Calculated minimum direct gaps for crystals that contain mercury

The following table gives calculated minimum direct gaps for 10 crystals that contain mercury. The calculations used r2SCAN and were carried out with VASP 6.6.1. All calculations start from structures previously relaxed with LDA. Mean atomic masses are included for reference. They follow from the formula of each crystal.

```json
[
  {"crystal": "HgPbTeSe (P3m1)", "minimum direct gap (eV)": 0.6, "mean atomic mass (u)": 153.6},
  {"crystal": "ZnCd2Hg3Te6 (Cm)", "minimum direct gap (eV)": 0.5, "mean atomic mass (u)": 138.1},
  {"crystal": "In2HgTe4 (I-4)", "minimum direct gap (eV)": 1.0, "mean atomic mass (u)": 134.4},
  {"crystal": "ZnHgSe2 (R3m)", "minimum direct gap (eV)": 0.3, "mean atomic mass (u)": 106.0},
  {"crystal": "MgHgSe2 (R3m)", "minimum direct gap (eV)": 0.7, "mean atomic mass (u)": 95.7},
  {"crystal": "Cd4HgSeS4 (I-4m2)", "minimum direct gap (eV)": 1.1, "mean atomic mass (u)": 85.7},
  {"crystal": "ZnHgS2 (R3m)", "minimum direct gap (eV)": 0.9, "mean atomic mass (u)": 82.5},
  {"crystal": "MgZn4HgS6 (R3m)", "minimum direct gap (eV)": 1.6, "mean atomic mass (u)": 56.6},
  {"crystal": "Li3Hg2SbO6 (C2/m)", "minimum direct gap (eV)": 1.4, "mean atomic mass (u)": 53.3},
  {"crystal": "V2CdHgO7 (C2)", "minimum direct gap (eV)": 2.7, "mean atomic mass (u)": 47.9}
]
```

As a tendency, the minimum direct gap is smaller for crystals whose mean atomic mass is higher. HgPbTeSe and ZnHgSe2 run against the tendency: with a mean atomic mass of 153.6 u against 106.0 u, HgPbTeSe has the higher mean atomic mass, whereas its minimum direct gap, 0.6 eV against 0.3 eV, is larger. Of the crystals listed, 4 contain selenium. Their mean minimum direct gap is 0.7 eV, against 1.4 eV for the remainder.